## Debye temperature, shear modulus and band gap of crystals of space group Fm-3m: calculated values

I calculated the Debye temperature, shear modulus and band gap of 15 crystals of space group Fm-3m with LDA, using SIESTA 5.4.2, and the values are collected below.

```
crystal,elastic Debye temperature (K),shear modulus (GPa),band gap (eV)
Cs2CdPbF6,242.18,22.8,3.6
Ba2TiSnO6,572.53,114.2,2.9
TiSnPb2O6,392.57,66.6,2.6
Ba2CaMoO6,492.97,77.2,2.0
Sr2CaMoO6,474.58,57.6,2.0
SrCaTi2O6,764.48,126.6,1.8
BaSrTi2O6,677.88,127.9,1.8
KBa2BrO6,404.03,49.6,1.4
Sr2SiGeO6,759.13,151.8,1.2
Cs2NbSbO6,575.55,122.6,1.0
K2InAgCl6,176.77,7.9,0.6
Ba2LiBrO6,455.88,62.1,0.2
Li3In,318.09,20.4,0.0
Nb3Ag,268.01,39.4,0.0
SrNb2PbO6,431.28,67.8,0.0
```

The shear modulus ranges from 7.9 GPa for K2InAgCl6 to 151.8 GPa for Sr2SiGeO6. Most crystals with a higher Debye temperature also have a higher shear modulus. Sr2CaMoO6 and TiSnPb2O6 go against this. Sr2CaMoO6 has the higher Debye temperature of the two (474.58 K against 392.57 K), but its shear modulus of 57.6 GPa is lower than the 66.6 GPa of TiSnPb2O6. Taking the 11 crystals that contain oxygen separately, I get a mean shear modulus of 93.1 GPa. The other crystals average 22.6 GPa.